Minimum direct gap and effective electron mass across crystals that contain lead

We report minimum direct gap and effective electron mass of 8 crystals that contain lead, all computed with GLLB-SC using GPAW 26.7.0. The underlying crystal structures were obtained by relaxation with PBE.

```
crystal    structure  minimum direct gap (eV)  electron mass (mₑ)
BaZr2PbO6     P4/mmm                    6.010                0.81
CdPbTeSe        Pmm2                    2.000                0.30
SiGe2PbS5         Cm                    1.913                0.53
SnPbTeS          R3m                    0.715                0.16
HfGePb2N4         Cm                    3.782                0.64
SiGePbN4          Pm                    1.455                0.26
Cd2PbSe2S      P-3m1                    1.464                0.22
Cd2PbSe2S       Imm2                    2.881                0.42
```

A larger effective electron mass tends to go with a larger minimum direct gap. Compared with CdPbTeSe, SiGe2PbS5 has a larger effective electron mass, 0.53 mₑ against 0.30 mₑ, but a smaller minimum direct gap, 1.913 eV against 2.000 eV.